## Table of mean nearest-neighbour distance, density and band gap for crystals with the fluorite structure

We look at 6 crystals with the fluorite structure. The table gives their mean nearest-neighbour distance, density and band gap. The values were calculated in SIESTA 5.4.2 with PBEsol+D3. The mean atomic mass needs no calculation of the crystal. The formula is enough.

| crystal | mean atomic mass (u) | mean nearest-neighbour distance (Å) | density (g/cm³) | band gap (eV) |
|---|---|---|---|---|
| CaF2 | 26.0 | 2.3450 | 3.265 | 7.253 |
| SrF2 | 41.9 | 2.4941 | 4.367 | 6.893 |
| BaF2 | 58.4 | 2.6557 | 5.048 | 6.859 |
| CdF2 | 50.1 | 2.3317 | 6.399 | 2.933 |
| SiO2 | 20.0 | 1.9709 | 4.232 | 1.750 |
| CaH2 | 14.0 | 2.3055 | 1.852 | 0.000 |

Of all the crystals, CaF2 has the largest band gap. It is 7.253 eV. At the other end stands CaH2, with 0.000 eV. The band gap and the mean nearest-neighbour distance mostly rise together. A crystal with a larger band gap usually has a larger mean nearest-neighbour distance. The trend fails for CaF2 and BaF2. Their band gap values are 7.253 eV and 6.859 eV. Their mean nearest-neighbour distance values are 2.3450 Å and 2.6557 Å. The mean nearest-neighbour distance of CaF2 is smaller, although its band gap is larger. Going down the group in CaF2 7.253 eV, SrF2 6.893 eV, BaF2 6.859 eV, the band gap falls step by step.

Keep in mind that PBEsol+D3 usually gives band gaps smaller than the measured values.